The table lists the calculated mean nearest-neighbour distance and density of states near the Fermi level of 9 crystals that contain sulfur. All values were obtained with PW91 in SIESTA 5.4.2.

| crystal | mean nearest-neighbour distance (Å) | DOS within 0.2 eV of the Fermi level (states/eV per atom) |
|---|---|---|
| CdSnS2 (P4/mmm) | 2.8305 | 0.17 |
| In2SN (R-3m) | 2.5432 | 0.25 |
| Ir3Sn2S2 (R-3m) | 2.4920 | 0.38 |
| LuS (rock salt) | 2.6936 | 0.42 |
| YS (rock salt) | 2.7664 | 0.46 |
| InTlSeS (P4/mmm) | 2.9518 | 0.53 |
| ScS (rock salt) | 2.6073 | 0.54 |
| LaS (rock salt) | 2.9537 | 0.59 |
| CdCu4S5 (R3m) | 2.2945 | 0.78 |

The density of states near the Fermi level and the mean nearest-neighbour distance appear unrelated in these data. Of all entries, CdCu4S5 has the highest density of states near the Fermi level (0.78 states/eV per atom) and CdSnS2 the lowest density of states near the Fermi level (0.17 states/eV per atom). In ScS 0.54 states/eV per atom, YS 0.46 states/eV per atom, LaS 0.59 states/eV per atom, only one element changes, down its group, and the density of states near the Fermi level changes direction along the way.